# Computed density and volume per atom for crystals of space group Cm that contain antimony

Below are 8 crystals of space group Cm that contain antimony. The density and volume per atom in the table come from PBEsol calculations run in the unnamed code. The mean atomic mass follows from the formula alone and was not computed.

```
crystal,density (g/cm³),volume per atom (Å³),mean atomic mass (u)
AlGa3In2Sb6,5.411,30.595,99.7
B6SbN5,4.444,7.992,21.4
AlGa2Cd3Sb3Te3,5.544,31.244,104.3
Na3AgSb4Se7S,5.332,24.306,78.0
GaIn7Sb7N,5.898,30.613,108.7
Pb2Sb2Te5,7.114,33.609,144.0
In2AuSb3,6.739,32.521,132.0
Al2Ga6In4Sb9As3,5.374,28.994,93.8
```

Pb2Sb2Te5 has the highest density in the table at 7.114 g/cm³, and B6SbN5 the lowest density at 4.444 g/cm³. The order by mean atomic mass and the order by density are identical for every crystal in the table.